The distance to the site's neighbours and change in volume per atom of 7 point defects in crystals that contain gallium are listed in the table below. All values were calculated at the r2SCAN level with the unnamed code.

```json
[
  {"crystal": "GaIn3Sb4", "crystal structure": "I-42m", "defect": "Pb-doped, cell of 32 atoms", "mean distance to neighbours (Å)": 2.9511, "change in volume (%)": 2.7},
  {"crystal": "GaInTe2", "crystal structure": "I4/mcm", "defect": "I-doped, cell of 32 atoms", "mean distance to neighbours (Å)": 2.7886, "change in volume (%)": 1.7},
  {"crystal": "GaAs", "crystal structure": "zinc blende", "defect": "Te-doped, cell of 54 atoms", "mean distance to neighbours (Å)": 2.7673, "change in volume (%)": 2.3},
  {"crystal": "GaFe2AgTe4", "crystal structure": "I-42m", "defect": "Li-doped, cell of 32 atoms", "mean distance to neighbours (Å)": 2.7005, "change in volume (%)": 0.3},
  {"crystal": "Ga3InS6", "crystal structure": "R3", "defect": "Ge-doped, cell of 40 atoms", "mean distance to neighbours (Å)": 2.5351, "change in volume (%)": -0.5},
  {"crystal": "GaCuSe2", "crystal structure": "I-42d", "defect": "Ru-doped, cell of 40 atoms", "mean distance to neighbours (Å)": 2.4886, "change in volume (%)": 0.8},
  {"crystal": "Ga6PN5", "crystal structure": "Cm", "defect": "10% C", "mean distance to neighbours (Å)": 1.9352, "change in volume (%)": 0.3}
]
```

The smallest distance to the site's neighbours is obtained for Ga6PN5 with 10% C, with 1.9352 Å, and the largest for Pb-doped GaIn3Sb4, with 2.9511 Å. Crystals with a larger distance to the site's neighbours tend to have a larger change in volume per atom as well. This tendency does not hold for Li-doped GaFe2AgTe4 and Ru-doped GaCuSe2. Although Li-doped GaFe2AgTe4 has the larger distance to the site's neighbours of the two (2.7005 Å against 2.4886 Å), its change in volume per atom, 0.3 %, is smaller than that of Ru-doped GaCuSe2, 0.8 %. The 3 crystals that contain indium have a mean distance to the site's neighbours of 2.7583 Å, compared with 2.4729 Å for the others.